We calculated the density of states near the Fermi level and mean nearest-neighbour distance of 9 crystals of three elements with PBE+U, using VASP. The values are collected below. Mean atomic masses come directly from the formulas, not from the calculations.

\begin{tabular}{lrrr}
\hline
crystal & mean atomic mass (u) & DOS within 0.2 eV of the Fermi level (states/eV per atom) & mean nearest-neighbour distance (Å) \\
\hline
GaCuO2 (P3m1) & 41 & 0.230 & 1.907 \\
ErYCu2 (Heusler) & 96 & 0.583 & 3.001 \\
Ti4TeS3 (P-6m2) & 52 & 0.583 & 2.559 \\
BaMoO3 (cubic perovskite) & 56 & 0.402 & 2.208 \\
Ti4TeO3 (P-6m2) & 46 & 0.988 & 2.312 \\
TiWO4 (Cmmm) & 49 & 0.653 & 2.004 \\
SrPd2As2 (P4/mmm) & 90 & 0.406 & 2.737 \\
LaPd2As2 (P4/mmm) & 100 & 0.385 & 2.723 \\
YInCu2 (Heusler) & 83 & 0.357 & 2.883 \\
\hline
\end{tabular}

The largest mean nearest-neighbour distance in the table belongs to ErYCu2 (3.001 Å), the smallest to GaCuO2 (1.907 Å). The mean atomic mass mostly follows the mean nearest-neighbour distance. A crystal whose mean nearest-neighbour distance is larger usually also has a higher mean atomic mass. An exception appears with YInCu2, whose mean nearest-neighbour distance of 2.883 Å exceeds that of LaPd2As2 (2.723 Å). Its mean atomic mass, 83 u, is nevertheless lower than that of LaPd2As2, 100 u.